The table lists the lattice parameter a, Drude plasma energy, product of resistivity and mean free path and density of 6 crystals with the bcc structure, calculated with revPBE in SIESTA 5.4.2.

| crystal | a (Å) | Drude plasma energy (eV) | resistivity × mean free path (×10⁻¹⁶ Ω m²) | density (g/cm³) |
|---|---|---|---|---|
| Na | 4.252 | 6.040 | 14.56 | 0.99 |
| Li | 3.465 | 6.691 | 9.61 | 0.55 |
| Ta | 3.331 | 8.615 | 4.35 | 16.26 |
| Nb | 3.324 | 8.945 | 4.02 | 8.40 |
| W | 3.200 | 7.250 | 8.95 | 18.63 |
| Mo | 3.173 | 8.427 | 6.18 | 9.97 |

At the two ends of the density range are W, with 18.63 g/cm³, and Li, with 0.55 g/cm³. The density and the lattice parameter a tend to move in opposite directions: where the density is higher, the lattice parameter a is usually smaller. Na and Li break the pattern. Na has the higher density, 0.99 g/cm³ to 0.55 g/cm³, but its lattice parameter a is larger, 4.252 Å to 3.465 Å.